### Calculated elastic constant C11 and Debye temperature for crystals of three elements

The table lists the elastic constant C11 and Debye temperature of 13 crystals of three elements, calculated with PET-MAD-S 1.6 in UPET 0.3.1.

```
crystal           C11 (GPa)  elastic Debye temperature (K)
HfNb5N6 (R32)         473.9                          655.2
VMo2N3 (R32)          461.9                          660.9
TaNb2C3 (P-3m1)       403.5                          535.6
Y4AlN5 (R-3m)         278.6                          560.1
TaVSi2 (R-3m)         247.6                          404.5
Al5RuW2 (P4/mmm)      244.0                          414.8
Ta2Nb3P5 (R-3m)       225.5                          348.0
NaSbN2 (I-42d)        146.4                          360.9
Al2SbAs (P4/mmm)      118.7                          316.8
Cd2Hg5S7 (R3m)         77.5                          152.8
Ag3SBr (R3)            52.5                          140.2
LiBiF6 (R-3)           45.8                          279.0
Cs3HBr2 (P-6m2)        13.7                          102.6
```

The largest and smallest values of elastic constant C11 are found for HfNb5N6 (473.9 GPa) and Cs3HBr2 (13.7 GPa) respectively. In general, a higher elastic constant C11 goes with a higher Debye temperature in this table. Compare HfNb5N6 and VMo2N3: the elastic constant C11 is 473.9 GPa for HfNb5N6 and 461.9 GPa for VMo2N3, so HfNb5N6 has the higher elastic constant C11. Its Debye temperature is nevertheless lower, at 655.2 K against 660.9 K. Of the crystals listed, 3 contain niobium. Their mean elastic constant C11 is 367.6 GPa, while the others average 168.7 GPa.